Change in volume per atom and distance to the site's neighbours across point defects in crystals that contain arsenic

For 8 point defects in crystals that contain arsenic, the table gives the change in volume per atom and distance to the site's neighbours as GFN1-xTB calculations in tblite yield them.

| crystal | crystal structure | defect | change in volume (%) | mean distance to neighbours (Å) |
|---|---|---|---|---|
| In2AsP | P-4m2 | Sb-doped, cell of 32 atoms | 1.162 | 2.78 |
| GaAs | wurtzite | 25% C | -11.981 | 2.22 |
| Ga6SbAs5 | R3 | Ge-doped, cell of 24 atoms | 0.637 | 2.63 |
| Al3AsP2 | Imm2 | Ga-doped, cell of 30 atoms | 0.320 | 2.47 |
| Al4AsP3 | P-4m2 | 25% Ge, +1.5% biaxial strain in the (001) plane | 0.631 | 2.44 |
| InAs | Imm2 | Si-doped, +2.25% biaxial strain in the (110) plane, cell of 32 atoms | -2.072 | 2.33 |
| GaAlAs2 | Cm | Zn-doped, cell of 36 atoms | 0.165 | 2.55 |
| Ga2AsP | Cm | 11.1% Se, −0.75% biaxial strain in the (11-20) plane | 1.839 | 2.56 |

As a rule, the crystals with the larger change in volume per atom also show the larger distance to the site's neighbours. Al4AsP3 with 25% Ge and Zn-doped GaAlAs2 run against this trend: Al4AsP3 with 25% Ge has the larger change in volume per atom (0.631 % against 0.165 %), yet its distance to the site's neighbours is smaller, 2.44 Å against 2.55 Å. Sb-doped In2AsP has the largest distance to the site's neighbours in the table, 2.78 Å, and GaAs with 25% C the smallest, 2.22 Å.